The table below lists Fermi velocity, density, mean nearest-neighbour distance and density of states near the Fermi level for 9 crystals of two elements. All values are calculated, using rev-vdW-DF2 in CP2K 2026.2.

| crystal | structure | mean Fermi velocity (×10⁵ m/s) | density (g/cm³) | mean nearest-neighbour distance (Å) | DOS within 0.2 eV of the Fermi level (states/eV per atom) |
|---|---|---|---|---|---|
| Li3Y | Fm-3m | 2.92 | 1.9 | 3.123 | 1.15 |
| GePb | zinc blende | 7.98 | 6.9 | 2.802 | 0.19 |
| ScCu | CsCl type | 4.89 | 5.3 | 2.803 | 0.68 |
| NbRe2 | I4/mmm | 6.24 | 16.3 | 2.735 | 0.79 |
| GeSe2 | CdI2 type | 3.21 | 5.5 | 2.615 | 0.32 |
| ScAg | CsCl type | 4.36 | 6.4 | 2.956 | 0.82 |
| NbS2 | R3m | 2.33 | 4.5 | 2.489 | 0.90 |
| NbC | rock salt | 8.02 | 7.7 | 2.245 | 0.37 |
| ScSb | rock salt | 6.55 | 5.4 | 2.941 | 0.18 |

There is a rough trend. A higher Fermi velocity mostly comes with a higher density. The trend breaks for GePb and NbRe2. Their Fermi velocities are 7.98 ×10⁵ m/s and 6.24 ×10⁵ m/s, their densities 6.9 g/cm³ and 16.3 g/cm³. So GePb has the higher Fermi velocity but a lower density.